Calculations with r2SCAN in VASP gave the outward shift of the neighbours, density of states near the Fermi level and maximum shift of a host atom of 16 tin vacancies. The table shows the results.

```json
[
  {"crystal": "Ag2AuSn", "crystal structure": "P4/mmm", "defect": "Sn vacancy, cell of 31 atoms", "mean outward shift of neighbours (Å)": -0.1, "DOS within 0.4 eV of the Fermi level (states/eV per atom)": 0.300, "max. shift of a host atom (Å)": 0.07},
  {"crystal": "Al3Ni4Sn", "crystal structure": "Im-3m", "defect": "Sn vacancy, cell of 31 atoms", "mean outward shift of neighbours (Å)": -0.1, "DOS within 0.4 eV of the Fermi level (states/eV per atom)": 0.445, "max. shift of a host atom (Å)": 0.07},
  {"crystal": "SnAs", "crystal structure": "rock salt", "defect": "Sn vacancy, cell of 31 atoms", "mean outward shift of neighbours (Å)": 0.1, "DOS within 0.4 eV of the Fermi level (states/eV per atom)": 0.370, "max. shift of a host atom (Å)": 0.08},
  {"crystal": "Ag12Sn3Sb", "crystal structure": "Pmm2", "defect": "Sn vacancy (site 1 of 3), cell of 31 atoms", "mean outward shift of neighbours (Å)": -0.1, "DOS within 0.4 eV of the Fermi level (states/eV per atom)": 0.274, "max. shift of a host atom (Å)": 0.09},
  {"crystal": "Mn2AlGaSn2", "crystal structure": "P4mm", "defect": "Sn vacancy (next to 4 Al, 1 Ga and 4 Mn), cell of 23 atoms", "mean outward shift of neighbours (Å)": 0.0, "DOS within 0.4 eV of the Fermi level (states/eV per atom)": 0.482, "max. shift of a host atom (Å)": 0.10},
  {"crystal": "WSnO4", "crystal structure": "I4_1md", "defect": "Sn vacancy, cell of 23 atoms", "mean outward shift of neighbours (Å)": 0.1, "DOS within 0.4 eV of the Fermi level (states/eV per atom)": 0.369, "max. shift of a host atom (Å)": 0.22},
  {"crystal": "Li5Sn2", "crystal structure": "R-3m", "defect": "Sn vacancy, cell of 27 atoms", "mean outward shift of neighbours (Å)": 0.1, "DOS within 0.4 eV of the Fermi level (states/eV per atom)": 0.212, "max. shift of a host atom (Å)": 0.24},
  {"crystal": "Si3Ge2Sn3C4", "crystal structure": "Cm", "defect": "Sn vacancy (next to 4 C), cell of 35 atoms", "mean outward shift of neighbours (Å)": 0.3, "DOS within 0.4 eV of the Fermi level (states/eV per atom)": 0.255, "max. shift of a host atom (Å)": 0.35},
  {"crystal": "YAuSn", "crystal structure": "P6_3mc", "defect": "Sn vacancy, cell of 35 atoms", "mean outward shift of neighbours (Å)": -0.1, "DOS within 0.4 eV of the Fermi level (states/eV per atom)": 0.281, "max. shift of a host atom (Å)": 0.42},
  {"crystal": "TiFe2Sn", "crystal structure": "Heusler", "defect": "Sn vacancy, cell of 31 atoms", "mean outward shift of neighbours (Å)": -0.4, "DOS within 0.4 eV of the Fermi level (states/eV per atom)": 0.582, "max. shift of a host atom (Å)": 0.43},
  {"crystal": "GeSn", "crystal structure": "P-3m1", "defect": "Sn vacancy (next to 4 Ge), cell of 31 atoms", "mean outward shift of neighbours (Å)": -0.2, "DOS within 0.4 eV of the Fermi level (states/eV per atom)": 0.159, "max. shift of a host atom (Å)": 0.48},
  {"crystal": "Sn", "crystal structure": "diamond", "defect": "Sn vacancy, cell of 31 atoms", "mean outward shift of neighbours (Å)": -0.5, "DOS within 0.4 eV of the Fermi level (states/eV per atom)": 0.298, "max. shift of a host atom (Å)": 0.54},
  {"crystal": "Si4GeSn2C5", "crystal structure": "P3m1", "defect": "Sn vacancy (site 2 of 2), cell of 35 atoms", "mean outward shift of neighbours (Å)": 0.1, "DOS within 0.4 eV of the Fermi level (states/eV per atom)": 0.158, "max. shift of a host atom (Å)": 0.56},
  {"crystal": "Si5Sn", "crystal structure": "P3m1", "defect": "Sn vacancy (site 1 of 2), cell of 35 atoms", "mean outward shift of neighbours (Å)": -0.7, "DOS within 0.4 eV of the Fermi level (states/eV per atom)": 0.156, "max. shift of a host atom (Å)": 0.71},
  {"crystal": "Ge2Sn5C3", "crystal structure": "P3m1", "defect": "Sn vacancy (site 5 of 5), cell of 29 atoms", "mean outward shift of neighbours (Å)": -0.1, "DOS within 0.4 eV of the Fermi level (states/eV per atom)": 0.177, "max. shift of a host atom (Å)": 2.33},
  {"crystal": "Si5GeSn2", "crystal structure": "R3m", "defect": "Sn vacancy (site 1 of 2), cell of 31 atoms", "mean outward shift of neighbours (Å)": -0.8, "DOS within 0.4 eV of the Fermi level (states/eV per atom)": 0.112, "max. shift of a host atom (Å)": 2.81}
]
```

We can split the table in two. The 5 crystals that contain germanium average 1.31 Å in maximum shift of a host atom. The others average 0.27 Å. The density of states near the Fermi level tends to fall as the maximum shift of a host atom rises. When the maximum shift of a host atom is larger, the density of states near the Fermi level is mostly lower. The Sn vacancy in TiFe2Sn and the Sn vacancy in Ag12Sn3Sb go against this trend. The Sn vacancy in TiFe2Sn has the larger maximum shift of a host atom of the two, 0.43 Å against 0.09 Å. Yet its density of states near the Fermi level is higher: 0.582 states/eV per atom against 0.274 states/eV per atom. The Sn vacancy in Sn and the Sn vacancy in Li5Sn2 also break the trend. The Sn vacancy in Sn has the larger maximum shift of a host atom, 0.54 Å compared with 0.24 Å. But its density of states near the Fermi level, 0.298 states/eV per atom, is higher than the 0.212 states/eV per atom of the Sn vacancy in Li5Sn2.